We ran r2SCAN calculations in VASP on 11 crystals with the Heusler structure, and the table shows the resulting lattice parameter a, density of states near the Fermi level and density. The mean atomic mass is not a result of the calculations but follows directly from the chemical formula.

```json
[
  {"crystal": "LiAlCu2", "a (Å)": 5.84, "mean atomic mass (u)": 40.3, "DOS within 0.2 eV of the Fermi level (states/eV per atom)": 0.3, "density (g/cm³)": 5.4},
  {"crystal": "LiCu2Si", "a (Å)": 5.70, "mean atomic mass (u)": 40.5, "DOS within 0.2 eV of the Fermi level (states/eV per atom)": 0.2, "density (g/cm³)": 5.8},
  {"crystal": "V2CrFe", "a (Å)": 5.73, "mean atomic mass (u)": 52.4, "DOS within 0.2 eV of the Fermi level (states/eV per atom)": 0.3, "density (g/cm³)": 7.4},
  {"crystal": "Li2InSn", "a (Å)": 6.77, "mean atomic mass (u)": 61.9, "DOS within 0.2 eV of the Fermi level (states/eV per atom)": 0.3, "density (g/cm³)": 5.3},
  {"crystal": "LiMg2Tl", "a (Å)": 6.89, "mean atomic mass (u)": 65.0, "DOS within 0.2 eV of the Fermi level (states/eV per atom)": 0.2, "density (g/cm³)": 5.3},
  {"crystal": "LiRh2As", "a (Å)": 5.88, "mean atomic mass (u)": 71.9, "DOS within 0.2 eV of the Fermi level (states/eV per atom)": 0.5, "density (g/cm³)": 9.4},
  {"crystal": "AlRuMo2", "a (Å)": 6.20, "mean atomic mass (u)": 80.0, "DOS within 0.2 eV of the Fermi level (states/eV per atom)": 1.2, "density (g/cm³)": 8.9},
  {"crystal": "In2NiSn", "a (Å)": 6.98, "mean atomic mass (u)": 101.8, "DOS within 0.2 eV of the Fermi level (states/eV per atom)": 0.5, "density (g/cm³)": 7.9},
  {"crystal": "RuWGe2", "a (Å)": 6.14, "mean atomic mass (u)": 107.5, "DOS within 0.2 eV of the Fermi level (states/eV per atom)": 1.1, "density (g/cm³)": 12.4},
  {"crystal": "HgPd2Sb", "a (Å)": 6.64, "mean atomic mass (u)": 133.8, "DOS within 0.2 eV of the Fermi level (states/eV per atom)": 0.4, "density (g/cm³)": 12.1},
  {"crystal": "Lu2TlAg", "a (Å)": 7.25, "mean atomic mass (u)": 165.5, "DOS within 0.2 eV of the Fermi level (states/eV per atom)": 0.5, "density (g/cm³)": 11.5}
]
```

Sorting the table by lattice parameter a shows the mean atomic mass mostly rising with it, so crystals with a larger lattice parameter a usually have a higher mean atomic mass. The tendency does not hold for LiMg2Tl and RuWGe2. Although the lattice parameter a of LiMg2Tl is larger (6.89 Å against 6.14 Å), its mean atomic mass is lower than that of RuWGe2 (65.0 u against 107.5 u). The largest lattice parameter a in the table belongs to Lu2TlAg (7.25 Å), and the smallest to LiCu2Si (5.70 Å).